Films that contain arsenic: ionisation energy, surface energy and mean nearest-neighbour distance

Below are ionisation energy, surface energy and mean nearest-neighbour distance for 8 films that contain arsenic, as obtained from calculations with PBEsol in GPAW 26.7.0.

| crystal | crystal structure | film | ionisation energy (eV) | surface energy (J/m²) | mean nearest-neighbour distance (Å) |
|---|---|---|---|---|---|
| In3SbAsP(010) | Cm | 6.5 Å | 4.9 | 0.568 | 2.601 |
| Li2AlAuAs2(11-20) | R3m | 6.4 Å | 4.2 | 0.455 | 2.496 |
| Al4GaAs5(100) | I-4 | 9.0 Å | 4.9 | 1.248 | 2.491 |
| Ga3Sb2As(100) | Imm2 | 4.2 Å | 5.0 | 0.487 | 2.490 |
| MgGeAs2(110) | I-42d | 6.3 Å | 5.1 | 0.663 | 2.448 |
| Al4SbAs2P(010) | Cm | 10.2 Å | 5.2 | 0.737 | 2.425 |
| ZnGeAsP(11-20) | R3m | 7.8 Å | 5.1 | 0.710 | 2.316 |
| KAsF6(11-20) | R-3 | 11.1 Å | 9.6 | 0.065 | 1.897 |

Crystals with a larger mean nearest-neighbour distance tend to have a lower ionisation energy. In3SbAsP(010) and Li2AlAuAs2(11-20) do not follow this tendency. In3SbAsP(010) has the larger mean nearest-neighbour distance (2.601 Å against 2.496 Å), but its ionisation energy is higher (4.9 eV against 4.2 eV).